**Crystals that contain zinc: computed formation energy and band gap**

r2SCAN calculations with GPAW were performed for 17 crystals that contain zinc, and the resulting formation energy and band gap are given in the table. Unlike the other quantities, the mean atomic mass is fixed by the chemical formula and requires no calculation.

| crystal | structure | formation energy (eV/atom) | mean atomic mass (u) | band gap (eV) |
|---|---|---|---|---|
| ZnCl2 | Pna2_1 | -1.380 | 45 | 4.702 |
| MgZn3Cl8 | Immm | -1.504 | 42 | 3.704 |
| MgZn2CdSi2O8 | C2/m | -2.248 | 32 | 2.994 |
| MgZnO2 | Pmm2 | -2.224 | 30 | 2.072 |
| ZnCd2WN4 | Pc | -0.223 | 66 | 1.760 |
| Zn6Te5Se | P31m | -0.607 | 92 | 1.683 |
| CaZn3O4 | Amm2 | -1.896 | 38 | 1.637 |
| Zn4SiSn3P8 | C2 | -0.303 | 56 | 1.458 |
| Zn3HgSe4 | Cm | -0.685 | 89 | 1.016 |
| Zn3Cd3Te4Se2 | Pm | -0.615 | 100 | 0.819 |
| ZnAg2SnH8 | P3m1 | 0.474 | 34 | 0.000 |
| LiZn2Rh | Heusler | -0.418 | 60 | 0.000 |
| Zn2SnTe2Se | P-3m1 | -0.291 | 97 | 0.000 |
| Zn3Cd3As4 | P-42m | -0.014 | 83 | 0.000 |
| Zn4Hg2TeSe5 | P3m1 | -0.578 | 99 | 0.000 |
| Zn3CdTe4 | Pm-3m | -0.242 | 102 | 0.000 |
| ZnCu3S4 | P3m1 | -0.440 | 48 | 0.000 |

The highest formation energy is found for ZnAg2SnH8 (0.474 eV/atom), the lowest for MgZn2CdSi2O8 (-2.248 eV/atom). In most cases, the formation energy is lower where the band gap is larger.

This tendency is not followed by ZnCd2WN4 and Zn4Hg2TeSe5. Although the band gap of ZnCd2WN4 is larger (1.760 eV against 0.000 eV), its formation energy of -0.223 eV/atom is higher than the -0.578 eV/atom of Zn4Hg2TeSe5. Another deviation is observed for ZnCl2 relative to MgZnO2. The band gap of ZnCl2 is larger, at 4.702 eV compared with 2.072 eV, whereas its formation energy is higher, at -1.380 eV/atom compared with -2.224 eV/atom. The mean formation energy is -2.123 eV/atom for the 3 members that contain oxygen and -0.488 eV/atom for the remainder of the set.